We ran mBJ calculations in VASP on 14 crystals that contain hafnium, and what you see in the table are the resulting minimum direct gaps. The structures weren't relaxed again. They had been relaxed with PBE before. Keep in mind that the mean atomic mass comes from the formula, not from the calculations.

| crystal | minimum direct gap (eV) | mean atomic mass (u) |
|---|---|---|
| HfSe2 (P4_2/nmc) | 1.008 | 112.1 |
| Li2HfWS6 (R3) | 1.098 | 56.9 |
| Sc2HfPbO6 (P4/mmm) | 1.561 | 57.2 |
| HfPt2SnS8 (C2/m) | 1.639 | 78.7 |
| HfTi2RuO8 (P422) | 1.878 | 41.9 |
| HfFe2PbO6 (R3) | 1.944 | 59.3 |
| HfCd2PbO6 (I4/m) | 2.506 | 70.7 |
| ZrHfSn2O6 (P4/mmm) | 2.594 | 60.3 |
| HfCd2SnO6 (I4/m) | 3.093 | 61.8 |
| Zr2HfTiO8 (Cmmm) | 3.528 | 44.7 |
| Zr2HfSiO8 (Cmm2) | 3.955 | 43.1 |
| ZrHfCd2O6 (R3) | 4.443 | 59.1 |
| Sr3Zr2HfO9 (P4/mmm) | 4.780 | 51.2 |
| HfO2 (P4_2/nmc) | 6.375 | 70.2 |

The minimum direct gap spans from 1.008 eV for HfSe2 up to 6.375 eV for HfO2. If you try to match minimum direct gap against mean atomic mass, nothing systematic comes out here. For the minimum direct gap, the 11 crystals that contain oxygen give a mean of 3.332 eV, and all the others a mean of 1.248 eV.

Some of these crystals exist only on paper, and calculations like these cannot tell us which of them can be made.